Here we compare 15 crystals that contain indium. We calculate their density and mean nearest-neighbour distance with PBE, using GPAW. The column of mean atomic mass needs no calculation. We read it off the formula. Measured volumes are usually slightly smaller than those from PBE, so the calculated densities are slightly too low.

```
crystal       structure  mean atomic mass (u)  density (g/cm³)  mean nearest-neighbour distance (Å)
Al2InN3            P3m1                    35              4.7                               1.9371
Al2GaInN4         P-42m                    37              5.0                               1.9640
In5CuO8           F-43m                    55              6.6                               2.1476
Al2Ga3In3As8       P3m1                    75              4.8                               2.5331
InBSbAs            P3m1                    81              5.7                               2.3011
GaInSbP            Pmm2                    84              5.0                               2.5619
In4As3P            Amm2                    89              5.2                               2.6279
AlIn3SbAs3         Amm2                    90              5.1                               2.6027
In3Ni            P4/mmm                   101              7.8                               2.8463
In4Sb2AsP            Pm                   101              5.3                               2.6736
InAuSeS             R3m                   106              8.2                               2.7507
InAg2              Amm2                   110              9.3                               2.9396
Lu2Zn3In3          Pmm2                   111              8.8                               2.9389
InSn          CsCl type                   117              7.1                               3.2905
LuInSn             Imma                   136              8.7                               3.1256
```

Where the mean nearest-neighbour distance is larger, the mean atomic mass tends to be higher too. Compare Al2Ga3In3As8 and InBSbAs. The mean nearest-neighbour distance of Al2Ga3In3As8 is larger, 2.5331 Å against 2.3011 Å, but its mean atomic mass is lower: 75 u against 81 u.